Computed density, volume per atom, shear modulus and longitudinal speed of sound of crystals of space group P-43m

Here are 11 crystals of space group P-43m with their density, volume per atom, shear modulus and longitudinal speed of sound. None of these numbers were measured. They come from SevenNet-l3i5 calculations run in SevenNet.

```
crystal	density (g/cm³)	volume per atom (Å³)	shear modulus (GPa)	longitudinal speed of sound (km/s)
B4P3N	3.1	10.2	125.00	10.295
Mn8Ru4SiGe3	8.9	12.7	37.60	5.458
Pt4Si3Ge5	9.8	17.3	9.99	3.750
Si4GeC3	3.6	12.9	74.13	7.586
V4Fe4BiAs3	7.9	15.1	37.16	5.018
Si4Ge3C	3.8	18.7	37.17	5.908
Ga4P3N	4.4	18.1	31.64	5.381
Y4NiPt3Sb4	8.7	23.6	36.53	4.073
Al7GaAu4	7.7	18.7	18.01	3.940
In4AsP3	4.8	27.2	31.12	4.537
V4Co4SiGe3	6.8	14.0	29.56	5.702
```

The shear modulus and the longitudinal speed of sound tend to rise together. Where the shear modulus is higher, the longitudinal speed of sound is usually higher too. V4Fe4BiAs3 and V4Co4SiGe3 go against the trend. The shear modulus is 37.16 GPa for V4Fe4BiAs3 and 29.56 GPa for V4Co4SiGe3. But the longitudinal speed of sound is 5.018 km/s for V4Fe4BiAs3 and 5.702 km/s for V4Co4SiGe3, so it is lower for V4Fe4BiAs3. The longitudinal speed of sound ranges from 3.750 km/s for Pt4Si3Ge5 up to 10.295 km/s for B4P3N.

These are calculated results. They do not show whether all of the crystals can be made, and some of them exist only on paper.